### Calculated density of states near the Fermi level and maximum atomic spin moment of crystals of space group P4/nmm

The table lists 10 crystals of space group P4/nmm with their density of states near the Fermi level and maximum atomic spin moment, calculated with r2SCAN in VASP 6.6.1. The crystal structures had been relaxed beforehand with PBEsol.

<table>
<tr><th>crystal</th><th>DOS within 0.2 eV of the Fermi level (states/eV per atom)</th><th>max. spin moment of an atom (μB)</th></tr>
<tr><td>MnFe</td><td>0.873</td><td>2.48</td></tr>
<tr><td>NiPd</td><td>0.868</td><td>0.85</td></tr>
<tr><td>YMnSi</td><td>0.482</td><td>2.43</td></tr>
<tr><td>Co2As</td><td>0.662</td><td>1.41</td></tr>
<tr><td>CaMnSi</td><td>0.664</td><td>2.50</td></tr>
<tr><td>CeCoSi</td><td>1.011</td><td>0.68</td></tr>
<tr><td>LaCoAsO</td><td>0.260</td><td>0.62</td></tr>
<tr><td>KCrAs</td><td>0.667</td><td>2.87</td></tr>
<tr><td>Mn2Sb</td><td>0.719</td><td>3.59</td></tr>
<tr><td>CoPdGe</td><td>0.600</td><td>0.99</td></tr>
</table>

The highest density of states near the Fermi level in the table is found for CeCoSi (1.011 states/eV per atom), the lowest for LaCoAsO (0.260 states/eV per atom). The density of states near the Fermi level is of no clear help in judging the maximum atomic spin moment for these crystals.

MnFe and NiPd have nearly the same density of states near the Fermi level (0.873 states/eV per atom and 0.868 states/eV per atom) but clearly different maximum atomic spin moments (2.48 μB and 0.85 μB). Split by whether they contain arsenic, the crystals give mean densities of states near the Fermi level of 0.530 states/eV per atom (3 crystals) and 0.745 states/eV per atom (the rest).